## Densities of states near the Fermi level for a set of crystals of space group C2

This table gives calculated densities of states near the Fermi level for 13 crystals of space group C2. The method is PBE, and the calculations were done in VASP 6.6.1. The mean atomic mass is taken from the formula of each crystal. It is not a result of the calculations.

| crystal | DOS within 0.2 eV of the Fermi level (states/eV per atom) | mean atomic mass (u) |
|---|---|---|
| AuB3O6 | 0.163 | 32.5 |
| ZrTa2Si4Ge2 | 0.229 | 79.0 |
| ZrNbSi2Ge2 | 0.273 | 64.3 |
| ZrTaSi2Ge2 | 0.278 | 78.9 |
| HfNbSi2Ge2 | 0.285 | 78.8 |
| TiTaSi2Ge2 | 0.302 | 71.7 |
| Zr2Si3Ge | 0.344 | 56.6 |
| HfTiSi2Ge2 | 0.353 | 71.3 |
| ZrTiSi2Ge2 | 0.361 | 56.8 |
| Ti2SiGe3 | 0.370 | 57.0 |
| Ta2NbSi3Ge3 | 0.370 | 84.1 |
| K2FeCoSe4 | 0.487 | 63.6 |
| CuAuSn4Bi4 | 0.518 | 157.1 |

The density of states near the Fermi level ranges from 0.163 states/eV per atom for AuB3O6 to 0.518 states/eV per atom for CuAuSn4Bi4. Knowing the mean atomic mass of a crystal here says little about its density of states near the Fermi level. Compare ZrNbSi2Ge2 and K2FeCoSe4. Their mean atomic masses nearly match at 64.3 u and 63.6 u, while their densities of states near the Fermi level are 0.273 states/eV per atom and 0.487 states/eV per atom.